Values of ionisation energy and band gap in sheets that contain oxygen

For 6 sheets that contain oxygen, the ionisation energy and band gap given below were calculated with PBE using CP2K 2026.2. Before these calculations, the structures had been relaxed using rev-vdW-DF2.

| crystal | form | ionisation energy (eV) | band gap (eV) |
|---|---|---|---|
| HfSnO3 | single layer | 5.5 | 3.661 |
| CdMoTeO6 | single layer | 8.0 | 3.215 |
| WO2F2 | single layer | 8.8 | 2.030 |
| SnPbO2 | 2 layers | 4.2 | 1.312 |
| WO2 | 4 layers | 6.2 | 1.125 |
| WBr2O2 | single layer | 6.8 | 0.712 |

HfSnO3 shows the largest band gap in the table (3.661 eV), while WBr2O2 shows the smallest band gap (0.712 eV). The ionisation energy does not follow the band gap in any evident manner here. Of the entries, 3 contain tungsten. Their band gap averages 1.289 eV, against 2.729 eV for the others.